Table of mean nearest-neighbour distance and lattice parameter c for crystals of space group Cm

For 9 crystals of space group Cm, I calculated the mean nearest-neighbour distance and lattice parameter c with r2SCAN0 in the unnamed plane-wave code, and the results are in the table below.

| crystal | mean nearest-neighbour distance (Å) | c (Å) |
|---|---|---|
| Mg2Cd2TeS3 | 2.513 | 7.2187 |
| Mg2Cd2Te3S | 2.646 | 7.6966 |
| MgCdTeS | 2.562 | 7.4702 |
| MgCdTe2 | 2.796 | 7.9304 |
| Ca3NbVO8 | 1.876 | 6.7219 |
| ZnAg2SnSe3S | 2.454 | 7.4360 |
| ZnAu2SnSe3S | 2.430 | 7.2467 |
| ZnCu2SnSe3S | 2.370 | 6.8909 |
| MgCdS2 | 2.465 | 7.0305 |

- There is a tendency for a larger mean nearest-neighbour distance to come with a larger lattice parameter c.
- Mg2Cd2TeS3 doesn't follow this. Its mean nearest-neighbour distance is larger than that of ZnAg2SnSe3S (2.513 Å against 2.454 Å), yet its lattice parameter c, 7.2187 Å, is smaller than the 7.4360 Å of ZnAg2SnSe3S.
- There is no steady trend in the lattice parameter c down the group in ZnCu2SnSe3S 6.8909 Å, ZnAg2SnSe3S 7.4360 Å, ZnAu2SnSe3S 7.2467 Å.